# Mean nearest-neighbour distance and formation energy across crystals of space group P-6m2

The table below lists the mean nearest-neighbour distance and formation energy of 8 crystals of space group P-6m2, all calculated with PBEsol in VASP 6.6.1.

```json
[
  {"crystal": "Zr2SiO3", "mean nearest-neighbour distance (Å)": 2.266, "formation energy (eV/atom)": -2.0117},
  {"crystal": "Sc5Al3N8", "mean nearest-neighbour distance (Å)": 2.067, "formation energy (eV/atom)": -1.6323},
  {"crystal": "Y4BiSbS3", "mean nearest-neighbour distance (Å)": 2.791, "formation energy (eV/atom)": -1.5183},
  {"crystal": "LiNbS2", "mean nearest-neighbour distance (Å)": 2.464, "formation energy (eV/atom)": -1.1378},
  {"crystal": "Ba2Ag2SbP", "mean nearest-neighbour distance (Å)": 2.929, "formation energy (eV/atom)": -0.7304},
  {"crystal": "TaV2C3", "mean nearest-neighbour distance (Å)": 2.019, "formation energy (eV/atom)": -0.3574},
  {"crystal": "KIn6Cu4", "mean nearest-neighbour distance (Å)": 2.756, "formation energy (eV/atom)": -0.0192},
  {"crystal": "Na4SrCO", "mean nearest-neighbour distance (Å)": 2.412, "formation energy (eV/atom)": 0.1318}
]
```

The formation energy does not follow the mean nearest-neighbour distance in any recognisable pattern across this set. Looking at the mean nearest-neighbour distance, the values span from 2.019 Å for TaV2C3 to 2.929 Å for Ba2Ag2SbP.